**Log entry: shortest interatomic distances of crystals that contain chromium**

Table of shortest interatomic distances for 13 crystals that contain chromium. The calculations were done in the unnamed plane-wave code with PBEsol. Mean atomic mass is worked out from the formula, not computed in the runs.

```
crystal	mean atomic mass (u)	shortest distance (Å)
CsCr3Sb5 (P6/mmm)	99.74	2.67
Cr2CuTe4 (spinel)	96.85	2.51
CrAgSe2 (R3m)	79.45	2.49
CrSe (CsCl type)	65.48	2.78
Cr2As (P4/nmm)	59.64	2.40
Sr2CrOsO6 (R-3)	51.35	1.93
CrAgO2 (R-3m)	47.97	1.98
Cr2GaC (P6_3/mmc)	46.43	1.94
Cr2FeS4 (C2/m)	41.15	2.23
Cr3C2 (Cmcm)	36.00	1.93
CrN (Pmmn)	33.00	2.02
Cr2AlB2 (Cmmm)	30.52	1.75
CrO3 (ReO3 type)	25.00	1.78
```

Roughly speaking, mean atomic mass follows shortest interatomic distance: a larger shortest interatomic distance mostly goes with a higher mean atomic mass. Not every pair follows it. For CrN the shortest interatomic distance is 2.02 Å and for Sr2CrOsO6 it is 1.93 Å, but the mean atomic mass of CrN (33.00 u) is lower than that of Sr2CrOsO6 (51.35 u). CrSe comes out with the largest shortest interatomic distance, 2.78 Å. The smallest shortest interatomic distance belongs to Cr2AlB2, at 1.75 Å. Splitting the table: the 3 crystals that contain oxygen average 1.90 Å in shortest interatomic distance, the rest 2.27 Å.